Calculated maximum atomic spin moment and gap between filled and empty levels of 9 chlorine-doped crystals. Method PBE, program VASP.

| crystal | crystal structure | defect | max. spin moment of an atom (μB) | gap between filled and empty levels (eV) |
|---|---|---|---|---|
| GdBrO | P4/nmm | Cl-doped, cell of 24 atoms | 6.77 | 3.0 |
| NiSbO3 | R3 | Cl-doped, cell of 40 atoms | 1.45 | 0.4 |
| Sr2VGaO6 | Fm-3m | Cl-doped, cell of 40 atoms | 0.88 | 0.1 |
| NbBiO4 | Pnna | Cl-doped, cell of 48 atoms | 0.31 | 0.1 |
| LiCoO2 | R-3m | Cl-doped, cell of 28 atoms | 0.30 | 0.0 |
| Li2CdSnS4 | Pmn2_1 | Cl-doped, cell of 32 atoms | 0.26 | 0.2 |
| KO | P-62m | Cl-doped, cell of 36 atoms | 0.21 | 0.0 |
| La2Lu2Y2O9 | P3m1 | Cl-doped, cell of 45 atoms | 0.15 | 0.6 |
| BaBe3O4 | P-62c | Cl-doped, cell of 64 atoms | 0.07 | 0.7 |

Between gap between filled and empty levels and maximum atomic spin moment there is no clear trend in these data. Of all entries, Cl-doped GdBrO has the largest maximum atomic spin moment and Cl-doped BaBe3O4 the smallest maximum atomic spin moment, with 6.77 μB and 0.07 μB.